Bismuth-doped crystals that contain oxygen: maximum atomic spin moment and distance to the site's neighbours

Recorded below are the maximum atomic spin moment and distance to the site's neighbours of 16 bismuth-doped crystals that contain oxygen. Every value was calculated with PBEsol using the unnamed code.

| crystal | crystal structure | defect | max. spin moment of an atom (μB) | mean distance to neighbours (Å) |
|---|---|---|---|---|
| HfTi3O8 | Cm | Bi-doped, cell of 36 atoms | 0.103 | 2.177 |
| ZrHfTi2O8 | Cmm2 | Bi-doped, cell of 48 atoms | 0.107 | 2.191 |
| ZrHf3O8 | Pmm2 | Bi-doped, cell of 24 atoms | 0.120 | 2.190 |
| Sn2O3 | – | Bi-doped, sheet, cell of 30 atoms | 0.121 | 2.331 |
| ZrGeO4 | P4/nbm | Bi-doped, cell of 24 atoms | 0.122 | 2.102 |
| Zr3TiO8 | P-43m | Bi-doped, cell of 48 atoms | 0.148 | 2.101 |
| CaSnO3 | R-3 | Bi-doped, cell of 40 atoms | 0.154 | 2.242 |
| SiO2 | I-42d | Bi-doped, cell of 48 atoms | 0.160 | 2.099 |
| ZrSiO4 | I4_1/amd | Bi-doped, cell of 48 atoms | 0.165 | 2.035 |
| Sr3GeO5 | P-43m | Bi-doped, cell of 36 atoms | 0.168 | 2.093 |
| CaAl2O4 | P2_1/m | Bi-doped, cell of 28 atoms | 0.181 | 2.589 |
| Sc2Ge2O7 | C2/m | Bi-doped, cell of 33 atoms | 0.215 | 2.090 |
| KLaMoO4 | P4/nmm | Bi-doped, cell of 28 atoms | 0.507 | 2.373 |
| MgVO3 | Cmcm | Bi-doped, cell of 40 atoms | 0.770 | 2.111 |
| VO2 | Pnma | Bi-doped, cell of 24 atoms | 0.872 | 2.336 |
| ZnCr2Se2O2 | Cm | Bi-doped, cell of 28 atoms | 2.483 | 2.755 |

As far as this table goes, the distance to the site's neighbours does not follow the maximum atomic spin moment in any clear way. The 3 crystals that contain germanium have a mean distance to the site's neighbours of 2.095 Å, the remainder one of 2.272 Å. Of the crystals in the table, Bi-doped ZnCr2Se2O2 has the largest distance to the site's neighbours, at 2.755 Å, and Bi-doped ZrSiO4 the smallest, at 2.035 Å.